# Transverse speed of sound, elastic constant C11, bulk modulus and mean nearest-neighbour distance in crystals that contain tin, computed values

Here you find calculated transverse speed of sound, elastic constant C11, bulk modulus and mean nearest-neighbour distance for 12 crystals that contain tin. The method is rev-vdW-DF2, and the program is CP2K 2026.2.

```
crystal	structure	transverse speed of sound (km/s)	C11 (GPa)	bulk modulus (GPa)	mean nearest-neighbour distance (Å)
K2Sn2SbP	P3m1	2.00	49.25	24.7	3.012
GeSnS2	R3m	2.16	93.92	41.6	2.714
Sn2TeSe	P4/mmm	2.10	76.01	42.5	3.145
GeSn	zinc blende	2.26	68.50	42.6	2.701
Sn2TeS	P4/mmm	2.21	78.99	43.8	3.106
GeSn	wurtzite	2.28	84.10	43.8	2.694
Sn2Pb2TeSe2S	P4/mmm	1.99	80.15	46.1	3.041
YAuSn	half-Heusler	2.18	133.54	83.4	2.912
ScAuSn	half-Heusler	2.29	137.78	92.2	2.814
SnC	zinc blende	3.62	188.49	114.3	2.214
SrSnO3	cubic perovskite	3.86	265.31	133.9	2.231
Pd3Sn	Cu3Au type	2.26	204.74	148.8	2.864
```

Pd3Sn has the highest bulk modulus in the table, with 148.8 GPa. K2Sn2SbP has the lowest bulk modulus, with 24.7 GPa. As a rule, a higher elastic constant C11 comes with a higher bulk modulus. There may be exceptions. Compare GeSnS2 (elastic constant C11 93.92 GPa, bulk modulus 41.6 GPa) with Sn2TeS (elastic constant C11 78.99 GPa, bulk modulus 43.8 GPa). GeSnS2 has the higher elastic constant C11, yet the lower bulk modulus. Split the table into two groups. The 3 crystals that contain germanium have a mean bulk modulus of 42.7 GPa. The rest have a mean of 81.1 GPa.